Substitution energy and change in volume per atom, tin-doped crystals

For 7 tin-doped crystals, substitution energy and change in volume per atom as calculated with PBE using VASP 6.6.1.

```
crystal    crystal structure                      defect  substitution energy (eV)  change in volume (%)
CoNi3Si8               Pm-3m  Sn-doped, cell of 24 atoms                     1.460                 3.754
Ba2TiNbO6             P4/mmm  Sn-doped, cell of 40 atoms                     4.958                 1.448
Ti2Ga               P6_3/mmc  Sn-doped, cell of 36 atoms                     0.295                 1.205
In2O3                   Ia-3  Sn-doped, cell of 40 atoms                    −0.037                 0.582
Al2SbAs                 P3m1  Sn-doped, cell of 36 atoms                     1.043                −0.108
Sb                      R-3m  Sn-doped, cell of 32 atoms                    −0.002                −0.672
NaBiH6                   R-3  Sn-doped, cell of 32 atoms                    −0.559                −5.262
```

Change in volume per atom is largest for Sn-doped CoNi3Si8 (3.754 %) and smallest for Sn-doped NaBiH6 (−5.262 %). Substitution energy and change in volume per atom tend to rise together in this table. Against the trend, Sn-doped Ba2TiNbO6 has a higher substitution energy than Sn-doped CoNi3Si8, 4.958 eV against 1.460 eV, while its change in volume per atom of 1.448 % is smaller than the 3.754 % of Sn-doped CoNi3Si8.

All defects are neutral. Energies assume exchange of atoms with the pure elements.